15 crystals that contain magnesium, each with its density and effective hole mass. The numbers come from my PBEsol calculations in the unnamed code.

| crystal | structure | density (g/cm³) | hole mass (mₑ) |
|---|---|---|---|
| Mg3P2 | Pn-3m | 2.091 | 0.612 |
| MgCN2 | R-3m | 2.459 | 1.176 |
| Mg3AsP | Cmme | 2.656 | 0.469 |
| MgCdSi2P4 | I-4 | 3.160 | 0.343 |
| Mg3As2 | Pn-3m | 3.163 | 0.492 |
| Mg2GeSnAsP3 | P1 | 3.527 | 0.255 |
| MgZr2PbS6 | Pmm2 | 3.714 | 0.922 |
| MgGaInS4 | R3m | 3.739 | 1.093 |
| MgSiSbAs | P-4 | 3.957 | 0.186 |
| MgCdSeS | Cm | 4.062 | 0.427 |
| MgZnO2 | Cm | 4.270 | 0.822 |
| Sr2MgSb2 | Cmc2_1 | 4.456 | 0.400 |
| MgZnCd2Se4 | I-4 | 5.021 | 0.256 |
| Mg2Pb2TeSe3 | R3m | 5.083 | 0.594 |
| MgAl2SnO6 | R32 | 5.085 | 0.651 |

Sorting by effective hole mass gives no clear order in the density. For Mg2GeSnAsP3 and MgZnCd2Se4 the effective hole mass is almost equal (0.255 mₑ, 0.256 mₑ). Their densities differ clearly, 3.527 g/cm³ and 5.021 g/cm³. 4 crystals contain phosphorus. Their density averages 2.859 g/cm³, against 4.092 g/cm³ for the remaining ones.